**The lattice parameter a and maximum atomic spin moment of crystals of space group I-4m2 that contain oxygen, as calculated**

All values in the table come from r2SCAN calculations in the unnamed code, and they cover the lattice parameter a and maximum atomic spin moment of 8 crystals of space group I-4m2 that contain oxygen.

| crystal | a (Å) | max. spin moment of an atom (μB) |
|---|---|---|
| TiVO4 | 3.744 | 0.8 |
| VSbO4 | 3.894 | 1.5 |
| TiNbO4 | 3.904 | 0.4 |
| NbRuO4 | 3.966 | 0.6 |
| FeSbO4 | 5.474 | 3.8 |
| GaCu4AsO8 | 5.583 | 0.7 |
| NbGaCu4O8 | 5.656 | 0.7 |
| TaGaCu4O8 | 5.657 | 0.7 |

Of all the crystals here, FeSbO4 has the largest maximum atomic spin moment (3.8 μB) and TiNbO4 the smallest (0.4 μB). The lattice parameter a and the maximum atomic spin moment don't seem to be related in any clear way here.